Crystals that contain calcium and their band gap, volume per atom and formation energy

Calculations with PBEsol in VASP provided the band gap, volume per atom and formation energy for the 10 crystals that contain calcium in the following table. Mean atomic masses were obtained from the formulas, not from the calculations.

\begin{tabular}{lrrrrr}
\hline
crystal & structure & band gap (eV) & volume per atom (Å³) & formation energy (eV/atom) & mean atomic mass (u) \\
\hline
Ba5NaCaLiN2 & Amm2 & 0.0 & 38.24 & -0.33 & 78.47 \\
Ca3La3Pb2 & R-3m & 0.0 & 31.36 & -0.38 & 118.92 \\
Ca3Hg3AsP2 & P-6 & 0.0 & 22.43 & -0.63 & 95.43 \\
Ca2Hf2SiCl5 & Immm & 0.0 & 22.22 & -1.57 & 64.25 \\
CaLaPd4As4 & C2/m & 0.0 & 18.82 & -0.85 & 90.44 \\
CaMnNiP2 & I-4m2 & 0.0 & 14.13 & -0.88 & 43.13 \\
BaCaScTaO6 & F-43m & 3.1 & 13.30 & -3.25 & 49.93 \\
Ca2Ta2O7 & Fd-3m & 2.4 & 12.87 & -3.13 & 50.37 \\
Ca2TiReO6 & Fm-3m & 0.0 & 11.67 & -2.63 & 41.02 \\
CaMg5W2O12 & P-1 & 2.7 & 10.86 & -2.61 & 36.06 \\
\hline
\end{tabular}

For volume per atom, the extremes are Ba5NaCaLiN2 with 38.24 Å³ and CaMg5W2O12 with 10.86 Å³. Crystals with a larger volume per atom mostly have a higher mean atomic mass as well. One case against the tendency: Ba5NaCaLiN2, with a larger volume per atom than Ca3Hg3AsP2 (38.24 Å³ against 22.43 Å³), has a mean atomic mass of 78.47 u, which is lower than the 95.43 u of Ca3Hg3AsP2. A further exception is found for CaMnNiP2 and Ca2Ta2O7: CaMnNiP2 has the larger volume per atom (14.13 Å³ against 12.87 Å³), yet its mean atomic mass is lower, at 43.13 u compared with 50.37 u for Ca2Ta2O7. The 4 crystals that contain oxygen have a mean volume per atom of 12.18 Å³, while the others average 24.53 Å³.